# Crystals of three elements: longitudinal speed of sound, elastic constant C44 and Poisson's ratio

For 14 crystals of three elements, I calculated the longitudinal speed of sound, elastic constant C44 and Poisson's ratio with PET-OMAD-S+D3(BJ) in UPET. The results are in the table below.

| crystal | structure | longitudinal speed of sound (km/s) | C44 (GPa) | Poisson's ratio |
|---|---|---|---|---|
| ZnCdTe2 | P3m1 | 3.5 | 15.4 | 0.34 |
| GaInSb2 | P-4m2 | 3.7 | 30.8 | 0.30 |
| InPS4 | I-4 | 4.1 | 24.8 | 0.25 |
| AlGa2Sb3 | I-4m2 | 4.1 | 36.6 | 0.28 |
| AlIn3P4 | P-4m2 | 5.2 | 43.8 | 0.31 |
| Ge3Sn3N8 | P-6 | 5.4 | 51.2 | 0.26 |
| ZrRhAs | half-Heusler | 5.7 | 77.8 | 0.34 |
| Al3SbP2 | P3m1 | 6.0 | 31.1 | 0.30 |
| ScInN2 | P3m1 | 6.1 | 43.9 | 0.36 |
| GaInN2 | R-3m | 6.5 | 106.1 | 0.28 |
| Sc5In3N8 | P3m1 | 6.9 | 104.2 | 0.32 |
| GeSn3O8 | R-3 | 7.1 | 97.7 | 0.28 |
| YSc2N3 | I4/mmm | 8.8 | 144.0 | 0.18 |
| YSc6N7 | R-3m | 9.4 | 171.4 | 0.17 |

There is a general tendency for the longitudinal speed of sound to be higher where the elastic constant C44 is higher. An exception can be seen in AlIn3P4, whose elastic constant C44 (43.8 GPa) is higher than that of Al3SbP2 (31.1 GPa), while its longitudinal speed of sound (5.2 km/s) is lower than that of Al3SbP2 (6.0 km/s).

The 4 crystals that contain scandium have a mean elastic constant C44 of 115.9 GPa, the others one of 51.5 GPa. The elastic constant C44 ranges from 15.4 GPa for ZnCdTe2 to 171.4 GPa for YSc6N7.